For 7 sheets that contain tin, the table reports the effective electron mass and band gap, computed at the PBE level in GPAW 26.7.0. The crystal structures were relaxed beforehand with PBEsol.

| crystal | electron mass (mₑ) | band gap (eV) |
|---|---|---|
| ZrPtSn2Se4S4 | 0.4 | 0.63 |
| Ge5SnTe3Se3 | 0.1 | 0.66 |
| Hf2SnS6 | 0.5 | 1.02 |
| Hf2SnS5O | 0.4 | 1.08 |
| Hf2SnS3O3 | 1.1 | 1.26 |
| Ge5SnSe3O3 | 1.4 | 1.54 |
| Hf2SnO6 | 0.7 | 3.42 |

Values of the effective electron mass lie between 0.1 mₑ, for Ge5SnTe3Se3, and 1.4 mₑ, for Ge5SnSe3O3. A larger band gap goes, for most of the crystals, with a larger effective electron mass. One case that departs from this is Ge5SnTe3Se3, whose band gap of 0.66 eV exceeds the 0.63 eV of ZrPtSn2Se4S4, while its effective electron mass of 0.1 mₑ is smaller than the 0.4 mₑ of ZrPtSn2Se4S4.